# Crystals of space group P-4m2, with calculated minimum optical phonon frequency, transverse speed of sound, longitudinal speed of sound and elastic constant C33

Listed below are 10 crystals of space group P-4m2 together with their minimum optical phonon frequency, transverse speed of sound, longitudinal speed of sound and elastic constant C33. The values come from PBEsol calculations performed in the unnamed plane-wave code.

```
crystal     min. optical phonon at Γ (cm⁻¹)  transverse speed of sound (km/s)  longitudinal speed of sound (km/s)  C33 (GPa)
Al2GaInSb4                            39.90                               2.3                                 4.2         75
InCuSe2                               50.45                               2.0                                 4.0         81
Zn3CdO4                               63.24                               2.3                                 5.4        161
ZrTiCo2Bi2                            72.26                               2.5                                 4.6        255
TaIr2Mo5                              89.31                               2.9                                 5.7        527
Gd2O3                                 99.70                               2.5                                 4.8        198
TaW7                                 101.30                               2.6                                 5.0        588
NbAl2W5                              123.05                               3.1                                 5.5        483
TaNbC2                               128.24                               2.9                                 6.1        318
ZrTiCo2P2                            167.12                               4.0                                 7.2        326
```

Among the crystals listed, ZrTiCo2P2 has the highest minimum optical phonon frequency, at 167.12 cm⁻¹, while Al2GaInSb4 has the lowest, at 39.90 cm⁻¹. A higher transverse speed of sound usually goes with a higher minimum optical phonon frequency in this table. The trend does not hold for TaIr2Mo5 and TaW7. Although the transverse speed of sound of TaIr2Mo5 is higher (2.9 km/s compared with 2.6 km/s), its minimum optical phonon frequency of 89.31 cm⁻¹ is lower than the 101.30 cm⁻¹ of TaW7.